Using GPAW 26.7.0 with LDA, the densities of states near the Fermi level were calculated for 14 crystals of two elements. The table shows the results. Structures were not relaxed with the method used here but earlier, with PBEsol. The mean atomic mass follows from the chemical formula alone and did not need any calculation.

| crystal | structure | mean atomic mass (u) | DOS within 0.2 eV of the Fermi level (states/eV per atom) |
|---|---|---|---|
| WSi2 | I4/mmm | 80 | 0.09 |
| Si5Pb3 | Amm2 | 95 | 0.26 |
| Si5Pb3 | P3m1 | 95 | 0.27 |
| Na2Au | I4/mcm | 81 | 0.30 |
| In2Cu | Amm2 | 98 | 0.38 |
| NiCu3 | I4/mmm | 62 | 0.45 |
| Pd3Ge2 | P-6m2 | 93 | 0.51 |
| CoGe | C2/m | 66 | 0.55 |
| MnSn2 | I4/mcm | 97 | 0.58 |
| LaCu2 | P6/mmm | 89 | 0.61 |
| FeRu3 | P6_3/mmc | 90 | 0.87 |
| Co3Ag | P-6m2 | 71 | 0.96 |
| Hf3Pt | P6_3/mmc | 183 | 1.05 |
| GaRu3 | Fm-3m | 93 | 1.11 |

Sorting by density of states near the Fermi level does not bring the mean atomic mass into any recognisable order for this set. Averaged over the 3 crystals that contain silicon, the density of states near the Fermi level is 0.21 states/eV per atom, compared with 0.67 states/eV per atom for the rest. At the top of the range of density of states near the Fermi level is GaRu3 with 1.11 states/eV per atom. At the bottom is WSi2 with 0.09 states/eV per atom.